What follows is a table of density and mean nearest-neighbour distance for 7 crystals that contain sulfur, computed with HISS in the unnamed code. Keep in mind that the mean atomic mass is simply worked out from the formula.

| crystal | structure | density (g/cm³) | mean atomic mass (u) | mean nearest-neighbour distance (Å) |
|---|---|---|---|---|
| Pb2Se3S | Fmm2 | 7.27 | 113.90 | 2.564 |
| NiWS4 | P2/c | 6.40 | 61.80 | 2.268 |
| La3Sb2S | P-3m1 | 6.07 | 115.39 | 3.133 |
| NiS | rock salt | 5.92 | 45.38 | 2.335 |
| AlWSe2S2 | Cmmm | 5.87 | 72.15 | 2.377 |
| Cu2HgSiS4 | I-42m | 5.21 | 60.50 | 2.231 |
| ZnS | R3m | 4.13 | 48.72 | 2.334 |

Of all entries, La3Sb2S shows the largest mean nearest-neighbour distance, 3.133 Å, and Cu2HgSiS4 the smallest, 2.231 Å. By and large, the mean nearest-neighbour distance is larger for crystals whose mean atomic mass is higher. Not every crystal follows the trend. For NiWS4 the mean atomic mass is 61.80 u, higher than the 45.38 u of NiS, and still its mean nearest-neighbour distance (2.268 Å) is smaller than that of NiS (2.335 Å). Between Pb2Se3S and La3Sb2S there is little difference in mean atomic mass (113.90 u vs. 115.39 u), but a clear one in mean nearest-neighbour distance (2.564 Å vs. 3.133 Å).